**Table of mean nearest-neighbour distance and surface energy for films with (0001) faces**

The table lists the mean nearest-neighbour distance and surface energy of 7 films with (0001) faces, calculated with EAM in LAMMPS 22 Jul 2025.

| crystal | crystal structure | film | mean nearest-neighbour distance (Å) | surface energy (J/m²) |
|---|---|---|---|---|
| Zr(0001) | P6/mmm | 14.5 Å | 2.9981 | 1.7 |
| Ti(0001) | hcp | 18.6 Å | 2.9190 | 1.3 |
| Ag(0001) | P6_3/mmc | 16.9 Å | 2.8769 | 0.6 |
| Au(0001) | hcp | 17.1 Å | 2.8359 | 0.8 |
| Al(0001) | P6_3/mmc | 16.6 Å | 2.8310 | 0.9 |
| Ru(0001) | hcp | 8.5 Å | 2.6597 | 3.0 |
| Cu(0001) | P6_3/mmc | 14.7 Å | 2.5418 | 1.2 |

No clear relation between surface energy and mean nearest-neighbour distance appears in this table. Of the crystals listed, Zr(0001) has the largest mean nearest-neighbour distance (2.9981 Å) and Cu(0001) the smallest (2.5418 Å).